For 12 crystals of space group P-4m2 we calculated the band gaps with PBEsol in PySCF 2.15.1. The values are set out in the following table. The mean atomic mass column comes from the formula alone and involves no calculation.

```
crystal     band gap (eV)  mean atomic mass (u)
SiGePb2              0.00                128.78
Zr2Co2BiSb           1.02                105.18
GaBSb2               0.00                 81.01
HfTiNi2Si2           0.78                 66.65
MnFeCo3Ni3           0.00                 57.96
AlGa3As2P2           1.10                 55.99
LuNbO4               1.19                 55.31
B2SbAs               0.74                 54.58
GaBP2                0.23                 35.62
KLiH2Se2             2.26                 34.33
KLiH2S2              2.96                 18.70
KLiH2O2              3.27                 13.34
```

- There is a general tendency for the mean atomic mass to be lower where the band gap is larger.
- This does not hold for every pair. Zr2Co2BiSb has the larger band gap (1.02 eV against 0.00 eV for MnFeCo3Ni3), yet its mean atomic mass is higher: 105.18 u against 57.96 u.
- Averaged over the 3 crystals that contain hydrogen, the band gap is 2.83 eV. For the others the mean is 0.56 eV.

PBEsol generally underestimates band gaps relative to measurement.